# Calculated elastic constant C44 and elastic constant C11 across crystals of space group P2_13

The table below lists elastic constant C44 and elastic constant C11 for 9 crystals of space group P2_13, all calculated with PET-OMat-S in UPET.

```
crystal  C44 (GPa)  C11 (GPa)
NiSi            49        218
BeAu            57        228
AlPt            71        287
CoGe            84        221
IrSi            86        339
RhSi            94        303
CoSi           122        362
MnSi           130        318
FeSi           151        380
```

There is a clear tendency in the table for a higher elastic constant C11 to come with a higher elastic constant C44. The tendency does not hold for BeAu compared with CoGe. Although the elastic constant C11 of BeAu is higher, at 228 GPa against 221 GPa, its elastic constant C44 of 57 GPa is lower than the 84 GPa of CoGe. The highest elastic constant C44 in the table belongs to FeSi (151 GPa), the lowest to NiSi (49 GPa).